Using UPET at the PET-OMat-S level, the volume per atom and transverse speed of sound were computed for 9 crystals that contain indium, and the table below reports them.

```
crystal       structure  volume per atom (Å³)  transverse speed of sound (km/s)
Al3InCo2Ni2        I4mm                 12.77                             2.939
Ga4In2As3P3          Cm                 24.05                             2.772
Zn2InCuS4         I-42m                 20.94                             2.625
AlIn4BAs5P           Cm                 25.03                             2.481
AlIn6Sb2As5          Cm                 30.50                             2.164
LiInS2              R3m                 23.44                             2.147
Ga2In4Sb3As3      P-4m2                 30.91                             2.075
CaLaIn2          I4/mmm                 30.00                             1.969
La3InB            Pm-3m                 30.30                             1.715
```

For most pairs of crystals in the table, the one whose volume per atom is larger has the lower transverse speed of sound. One exception is AlIn4BAs5P compared with LiInS2. Although the volume per atom of AlIn4BAs5P is larger, at 25.03 Å³ against 23.44 Å³, its transverse speed of sound of 2.481 km/s is higher than the 2.147 km/s of LiInS2. Another case that does not follow the tendency involves AlIn6Sb2As5 and CaLaIn2. The volume per atom of AlIn6Sb2As5 is larger (30.50 Å³ against 30.00 Å³), but its transverse speed of sound of 2.164 km/s is higher than that of CaLaIn2, which is 1.969 km/s.